For 7 crystals that contain oxygen, the table gives the band gap and effective electron mass as obtained from SCAN calculations carried out with VASP. These calculations start from structures relaxed with LDA, not with the method used for the properties themselves. The column with the mean atomic mass is taken from the formula of each crystal rather than computed. A calculation of this kind does not establish that a crystal can be made, and some of the crystals considered here exist only on paper.

| crystal | mean atomic mass (u) | band gap (eV) | electron mass (mₑ) |
|---|---|---|---|
| Si2CO6 (C222) | 18.24 | 6.54 | 0.54 |
| SiO2 (P2_13) | 20.03 | 6.37 | 0.53 |
| HfGeO4 (P2_1/m) | 52.52 | 4.26 | 0.50 |
| KLaHf2O6 (P4/mmm) | 63.10 | 4.04 | 0.56 |
| Hf2GeSnO8 (Pm) | 56.36 | 3.40 | 0.47 |
| TiSnPb2O6 (I4/m) | 67.70 | 2.75 | 0.33 |
| LiLaSb2O7 (I-4m2) | 45.58 | 0.76 | 0.31 |

The largest band gap in the table belongs to Si2CO6 (6.54 eV), the smallest to LiLaSb2O7 (0.76 eV). As a rule, though not always, a crystal with a larger band gap also has a larger effective electron mass. SiO2 and KLaHf2O6 go against this trend. SiO2 has the larger band gap of the two (6.37 eV against 4.04 eV), yet its effective electron mass, 0.53 mₑ, is smaller than that of KLaHf2O6, 0.56 mₑ.